**Computed formation energy, elastic constant C44 and bulk modulus for crystals of space group R3m that contain nitrogen**

This table covers 7 crystals of space group R3m that contain nitrogen. The formation energy, elastic constant C44 and bulk modulus shown for each were computed with PET-MAD-S 1.6, and the runs were done in UPET.

| crystal | formation energy (eV/atom) | C44 (GPa) | bulk modulus (GPa) |
|---|---|---|---|
| NaAsNF | −1.01 | 33.2 | 70.1 |
| In4AsP2N | −0.17 | 27.1 | 70.6 |
| Ga5As2P2N | −0.33 | 44.9 | 82.6 |
| InBSbN | 0.01 | 12.1 | 88.4 |
| InBAsN | −0.19 | 31.6 | 118.2 |
| GaBAsN | −0.35 | 71.3 | 142.0 |
| Si4GeSnN8 | −0.64 | 194.2 | 260.3 |

On the whole, a higher elastic constant C44 goes with a lower formation energy, but not in every case. Compare GaBAsN and NaAsNF. The elastic constant C44 is higher for GaBAsN (71.3 GPa against 33.2 GPa), but the formation energy of GaBAsN is higher (−0.35 eV/atom against −1.01 eV/atom), contrary to the trend.

Keep in mind that such calculations say nothing about whether every one of these crystals can be made, and some are known only from theory.